Calculations with PBE+D3(BJ), run in VASP, provide the band gaps of the 6 crystals of space group I-4m2 in the table below. Before these calculations, the crystal structures were relaxed with PBE. The mean atomic mass in the table follows from the formula rather than from the calculations.

```
crystal,mean atomic mass (u),band gap (eV)
Al2Ga3N5,33.3,2.3
Zn5Se3S2,62.8,1.4
Si3GePb4C8,67.6,0.8
Al2BAs2P,40.9,0.8
Cd5Te2SeS2,96.0,0.4
In2BAs2P,70.2,0.0
```

The band gap ranges from 0.0 eV for In2BAs2P to 2.3 eV for Al2Ga3N5. As a rule, the mean atomic mass is lower where the band gap is larger. Zn5Se3S2 runs against this tendency: its band gap is larger than that of Al2BAs2P (1.4 eV against 0.8 eV), yet its mean atomic mass is higher (62.8 u against 40.9 u).